Point defects in crystals that contain nickel compared by defect formation energy and density of states near the Fermi level

Here we collect the defect formation energy and density of states near the Fermi level of 16 point defects in crystals that contain nickel. Every value was calculated with PBEsol, using VASP.

```
crystal     crystal structure                                              defect  defect formation energy (eV)  DOS within 0.4 eV of the Fermi level (states/eV per atom)
Ni2PtIrSi4                 Pm                   Ni interstitial, cell of 33 atoms                         0.430                                                       0.26
NiPtSi2                Pmc2_1                 Pt-on-Ni antisite, cell of 32 atoms                        -0.179                                                       0.26
NiPd2PtSi4                 Pm   Pd-on-Pt antisite (site 2 of 2), cell of 32 atoms                         0.260                                                       0.28
CoNi3Si8                 Pmmm  Ni-on-Si antisite (next to 4 Ni), cell of 24 atoms                         0.119                                                       0.29
CoNiSi4                P4/mmm                        Si vacancy, cell of 23 atoms                         2.434                                                       0.31
NiSi                    P2_13                 Ni-on-Si antisite, cell of 32 atoms                        -2.320                                                       0.34
Al7Ni                  I4/mmm                    N interstitial, cell of 33 atoms                        -0.447                                                       0.36
SrZrNi4P4                C2/m           P vacancy (site 1 of 2), cell of 29 atoms                         2.564                                                       0.44
Al4Ni3Pt               P4/mmm  Pt-on-Al antisite (13-fold site), cell of 32 atoms                         0.821                                                       0.45
Al2Ni               CdI2 type                        Al vacancy, cell of 26 atoms                         1.254                                                       0.46
Al4CoNi3                Im-3m                    B interstitial, cell of 33 atoms                         2.557                                                       0.49
CoNi2S4                spinel                   Co interstitial, cell of 29 atoms                         0.100                                                       0.52
NaLaNi4Si2              P-6m2                   Na interstitial, cell of 33 atoms                         0.163                                                       0.63
YAlNi                   P-62m   Al-on-Ni antisite (9-fold site), cell of 27 atoms                         0.442                                                       0.68
Ni                        fcc                    H interstitial, cell of 28 atoms                        -0.090                                                       1.48
Ti2Ni            antifluorite                 Ti-on-Ni antisite, cell of 24 atoms                         2.445                                                       1.56
```

Of all the crystals in the table, the P vacancy in SrZrNi4P4 has the highest defect formation energy at 2.564 eV, while the Ni-on-Si antisite in NiSi has the lowest defect formation energy at -2.320 eV. The defect formation energy does not follow the density of states near the Fermi level in any obvious way across this set of crystals.

Each defect is neutral, and its energy assumes that atoms are exchanged with the pure elements.